Crystals that contain tungsten: formation energies

For 17 crystals that contain tungsten, the formation energies were calculated with r2SCAN in GPAW and are given below. The column for mean atomic mass is derived from the formula alone.

| crystal | structure | formation energy (eV/atom) | mean atomic mass (u) |
|---|---|---|---|
| WSb2 | Pa-3 | 0.8329 | 142.5 |
| WAs2 | Pa-3 | 0.5634 | 111.2 |
| NbW2C3 | P3m1 | 0.2589 | 82.8 |
| WSi | Cmmm | 0.2550 | 106.0 |
| TaNbW12 | Cmmm | -0.0280 | 177.1 |
| Ti2TaW3 | P3m1 | -0.0487 | 138.0 |
| NbW2Mo3 | C2/m | -0.0536 | 124.7 |
| Ti2WSi2Ge4 | C2 | -0.2924 | 69.6 |
| NbAlWC | P6_3mc | -0.3422 | 78.9 |
| Zn5CdW2N8 | P1 | -0.3644 | 57.4 |
| TaWMoSi6 | Fmm2 | -0.3655 | 69.9 |
| TaWSi | Ima2 | -0.3690 | 131.0 |
| TaW2MoN4 | Amm2 | -0.5312 | 87.6 |
| Ti6VW3Si6 | P312 | -0.6545 | 66.1 |
| WMoO4 | Cmmm | -2.0393 | 57.3 |
| Hf2WSiO8 | Pm | -2.9037 | 58.1 |
| HfTi2WO8 | Pm | -3.0241 | 48.8 |

A higher formation energy mostly goes with a higher mean atomic mass. The trend does not hold for NbW2C3 compared with TaWSi. With a formation energy of 0.2589 eV/atom against -0.3690 eV/atom, NbW2C3 still has the lower mean atomic mass, 82.8 u against 131.0 u.